Films with (100) faces that contain molybdenum and their mean nearest-neighbour distance and surface energy

For 9 films with (100) faces that contain molybdenum, the mean nearest-neighbour distance and surface energy were calculated with PET-OMat-S using UPET and are given below.

```
crystal,crystal structure,film,mean nearest-neighbour distance (Å),surface energy (J/m²)
NbMoAs4(100),C2/m,12.6 Å,2.703,0.14
NbMo(100),Cmmm,12.8 Å,2.722,2.84
TiMoSi2(100),Pmn2_1,5.9 Å,2.457,1.83
W2Mo3(100),C2/m,19.2 Å,2.671,2.97
RuMo(100),C2,3.5 Å,2.390,2.61
WMoSi2Ge2(100),C2/m,8.0 Å,2.588,1.63
MnMo(100),Cmmm,6.2 Å,2.432,2.72
FeMoSi2(100),P2_1,14.0 Å,2.349,2.59
WMoSi4(100),C2/m,15.6 Å,2.574,2.19
```

The largest mean nearest-neighbour distance in the table is found for NbMo(100) (2.722 Å), the smallest for FeMoSi2(100) (2.349 Å). The surface energy shows no clear dependence on the mean nearest-neighbour distance among these crystals.